Below you will find transverse speed of sound, elastic constant C12, maximum zone-centre phonon frequency without LO shift and elastic constant C13 of 10 crystals that contain zinc. The numbers come from PET-OMat-S calculations run in UPET.

```
crystal,structure,transverse speed of sound (km/s),C12 (GPa),"max. phonon at Γ, no LO shift (cm⁻¹)",C13 (GPa)
Mg2ZnTe2S,P3m1,1.87,29.6,355.13,26
MgZn2Hg3Te6,P3m1,1.54,28.9,260.04,20
ZnCuS2,P3m1,2.31,62.1,307.80,48
ZnSiS3,R3c,2.81,78.0,386.33,43
CdZnS2,R3m,2.34,40.3,309.29,37
Hf2MnZnO6,R3,2.38,144.6,641.52,83
ScZnAsSe,R3m,1.72,38.4,259.95,40
ZnCdO2,R3m,2.17,74.9,514.77,77
ZnHg3Se3S,R3m,1.55,35.0,250.78,28
HgZnTe2,R3m,1.57,25.6,160.69,22
```

Sorting by transverse speed of sound mostly sorts by elastic constant C12 as well: crystals with a higher transverse speed of sound generally show a higher elastic constant C12. The trend breaks for CdZnS2 and ZnCdO2. With 2.34 km/s against 2.17 km/s, the transverse speed of sound of CdZnS2 is higher, while its elastic constant C12 of 40.3 GPa is lower than the 74.9 GPa of ZnCdO2. Look at CdZnS2 and Hf2MnZnO6: with transverse speed of sound at 2.34 km/s and 2.38 km/s they are close, yet the elastic constant C12 is 40.3 GPa for one and 144.6 GPa for the other.

Calculations like these do not tell us whether every one of these crystals can actually be made, and some exist only on paper.